For 6 crystals of 5 elements, the net spin moments per atom given below were calculated with PBE+U using SIESTA 5.4.2. Before these calculations, the structures were relaxed with PBE. The mean atomic mass follows directly from the composition and is not a result of the calculations.

```
crystal         structure  mean atomic mass (u)  net moment per atom (μB)
SrNbCrPbO6          F-43m                 53.57                      0.30
SrNbCrSnO6          F-43m                 44.72                      0.30
SrNbCrGeO6          F-43m                 40.11                      0.30
Li4MnFe3As4O16         Pm                 28.78                      0.61
Li2MnFeAs2O8       Pmc2_1                 28.75                      0.64
Li4Mn3FeAs4O16         Pm                 28.72                      0.68
```

In most cases the net spin moment per atom is smaller where the mean atomic mass is higher. The 3 crystals that contain niobium have a mean net spin moment per atom of 0.30 μB, the others one of 0.64 μB.